## Table of net spin moments per atom for crystals of space group I4/mmm

We look at 15 crystals of space group I4/mmm in this table. The net spin moments per atom were calculated with PW91, using FLEUR. The geometry of each crystal was relaxed earlier, using PBE. Unlike the other columns, the mean atomic mass depends only on the formula.

```
crystal   net moment per atom (μB)  mean atomic mass (u)
Fe2PdPt                        1.7                 103.3
EuRh2As2                       1.4                 101.5
Ni2PdPt                        0.5                 104.7
Fe2Ni                          1.9                  56.8
EuNi2As2                       1.4                  83.8
EuFe2As2                       1.4                  82.7
CrN                            0.0                  33.0
EuCo2As2                       1.7                  83.9
EuMnSb2                        2.6                 112.6
Fe2Pd                          1.9                  72.7
SrMnPb2                        0.9                 139.2
LaMnPb2                        1.0                 152.1
Fe                             0.0                  55.8
BaMnSb2                        1.0                 108.9
SrCo2P2                        0.2                  53.5
```

There is no clear link between the net spin moment per atom and the mean atomic mass here. The 5 crystals that contain europium have a mean net spin moment per atom of 1.7 μB. For the others the mean is 0.9 μB.